Calculated minimum direct gaps of crystals of space group I4/mcm

Calculations with WC, performed in SIESTA 5.4.2, provide the minimum direct gaps of 9 crystals of space group I4/mcm, which are shown in the table. The atomic positions and cell shapes were optimized in advance with another method, PBEsol. The mean atomic mass is not a result of the calculations. It follows directly from the chemical formula.

| crystal | minimum direct gap (eV) | mean atomic mass (u) |
|---|---|---|
| ScTlTe2 | 0.95 | 126.1 |
| LuTlTe2 | 0.89 | 158.6 |
| LaScO3 | 3.23 | 46.4 |
| InTlTe2 | 0.41 | 143.6 |
| SrZrO3 | 3.69 | 45.4 |
| ZrPb3O5 | 1.61 | 88.1 |
| YTlTe2 | 0.48 | 137.1 |
| GePb3O5 | 1.76 | 86.0 |
| TiPb3O5 | 1.64 | 83.3 |

In this set, SrZrO3 stands at the top in minimum direct gap, with 3.69 eV, and InTlTe2 at the bottom, with 0.41 eV. The mean atomic mass and the minimum direct gap tend to move in opposite directions: most crystals with a higher mean atomic mass have a smaller minimum direct gap. Not every pair follows this rule. With 158.6 u against 143.6 u, LuTlTe2 has a higher mean atomic mass than InTlTe2, but its minimum direct gap is larger: 0.89 eV compared with 0.41 eV. Grouping the table shows a difference in minimum direct gap: a mean of 0.68 eV for the 4 crystals that contain tellurium, and 2.39 eV for the rest.